r2SCAN calculations in the unnamed plane-wave code supply the ionisation energy, electron affinity and minimum direct gap for the 6 films that contain oxygen of this table. Relaxation of the crystal structures was done first, with PBEsol.

```
crystal,crystal structure,film,ionisation energy (eV),electron affinity (eV),minimum direct gap (eV)
HfTiO4(010),Pc,9.9 Å,7.6,4.1,3.5
SbPO4(010),P2_1/m,7.3 Å,7.2,2.8,4.8
RuWO4(100),P-42_1m,7.1 Å,5.9,5.6,0.6
Ag2O(111),Pn-3m,10.9 Å,5.1,4.4,0.6
In2AgAuO4(11-20),P-6m2,6.6 Å,4.7,4.5,0.2
LaLuY2O6(11-20),P3m1,7.4 Å,4.4,1.2,3.3
```

Crystals with a larger minimum direct gap tend to have a smaller electron affinity, though not in every case. HfTiO4(010) has a larger minimum direct gap than LaLuY2O6(11-20) (3.5 eV against 3.3 eV). Its electron affinity, at 4.1 eV, is nevertheless larger than the 1.2 eV of LaLuY2O6(11-20). The largest minimum direct gap is found for SbPO4(010) and the smallest for In2AgAuO4(11-20), with 4.8 eV and 0.2 eV.